Calculated minimum direct gap and mean nearest-neighbour distance of single layers

The minimum direct gap and mean nearest-neighbour distance of 14 single layers were calculated with MS2, using VASP, and are collected in the table.

| crystal | minimum direct gap (eV) | mean nearest-neighbour distance (Å) |
|---|---|---|
| TiS2 | 0.761 | 2.424 |
| InBi2SbTe6 | 0.946 | 2.981 |
| WTe2 | 1.221 | 2.702 |
| ScBi2SbTe6 | 1.346 | 2.953 |
| GaInTe2 | 1.663 | 2.673 |
| WSe2 | 1.676 | 2.525 |
| GaInSeS | 1.719 | 2.496 |
| ZrTiP2Cl2 | 1.909 | 2.488 |
| GaInSe2 | 2.021 | 2.556 |
| ZrS2 | 2.022 | 2.567 |
| ZrHfP2Cl2 | 2.364 | 2.560 |
| GaInS2 | 2.550 | 2.430 |
| GaN | 2.650 | 1.832 |
| PbBr2 | 3.456 | 3.034 |

PbBr2 has the largest minimum direct gap in the table (3.456 eV) and TiS2 the smallest (0.761 eV). The minimum direct gap and the mean nearest-neighbour distance appear unrelated for these crystals. Splitting the table, the 4 crystals that contain tellurium average 1.294 eV in minimum direct gap, while the others average 2.113 eV.